**Calculated density of states near the Fermi level and work function for films that contain silicon**

The table lists density of states near the Fermi level and work function for 12 films that contain silicon. All values were calculated at the r2SCAN+rVV10 level with VASP 6.6.1. Before these calculations, all structures had been relaxed with r2SCAN.

| crystal | crystal structure | film | DOS within 0.2 eV of the Fermi level (states/eV per atom) | work function (eV) |
|---|---|---|---|---|
| CoSi2(111) | fluorite | 15.3 Å | 0.45 | 5.288 |
| PdPtSi2(010) | P2_1/m | 3.6 Å | 0.61 | 5.088 |
| NiSi(001) | P2_13 | 11.2 Å | 0.32 | 4.836 |
| NiPtSi2(100) | Pmn2_1 | 5.2 Å | 0.42 | 4.815 |
| ScAuSi(11-20) | P-6m2 | 4.2 Å | 0.73 | 4.489 |
| MoSiGe(010) | Fdd2 | 11.0 Å | 0.56 | 4.381 |
| CoNiSi2(010) | Pmc2_1 | 5.8 Å | 0.70 | 4.365 |
| WSi2(110) | I4/mmm | 11.3 Å | 0.41 | 4.340 |
| NbSi2(0001) | P6_222 | 6.6 Å | 0.82 | 4.149 |
| TiSi(100) | Cmmm | 5.4 Å | 0.83 | 4.010 |
| Sc2AlSi2(100) | P4/mbm | 16.4 Å | 0.43 | 3.623 |
| BaMgSi(100) | P4/nmm | 11.5 Å | 0.19 | 2.942 |

Of all entries, CoSi2(111) has the largest work function, 5.288 eV. BaMgSi(100) has the smallest one, 2.942 eV. The table shows no clear link between density of states near the Fermi level and work function.